The mean nearest-neighbour distance, ionisation energy, in-plane Young's modulus and band gap reported here for 9 single layers are calculated values. I obtained them with rev-vdW-DF2, as implemented in CP2K 2026.2, and list them in the table.

```
crystal  mean nearest-neighbour distance (Å)  ionisation energy (eV)  in-plane Young's modulus (N/m)  band gap (eV)
ZnCdI4                                  2.92                     6.4                            25.5           2.08
PbS                                     2.71                     4.6                            50.3           1.75
SnS                                     2.62                     4.8                            28.6           1.62
ZrSeS                                   2.62                     6.0                            70.9           0.67
HfSeS                                   2.59                     6.0                            76.5           0.83
WSe2                                    2.55                     5.2                           119.7           1.60
ZnCdCl4                                 2.52                     8.1                            31.4           3.97
MgAl2S4                                 2.27                     5.3                           114.1           2.08
ZnAl2S4                                 2.27                     5.1                           119.9           1.55
```

The in-plane Young's modulus ranges from 25.5 N/m for ZnCdI4 to 119.9 N/m for ZnAl2S4. The mean nearest-neighbour distance and the in-plane Young's modulus broadly run against each other in this table. A larger mean nearest-neighbour distance usually comes with a lower in-plane Young's modulus. I find a departure from this tendency in ZrSeS and ZnCdCl4. The mean nearest-neighbour distance is 2.62 Å for ZrSeS and 2.52 Å for ZnCdCl4, so it is larger for ZrSeS, yet the in-plane Young's modulus of ZrSeS, 70.9 N/m, is higher than the 31.4 N/m of ZnCdCl4.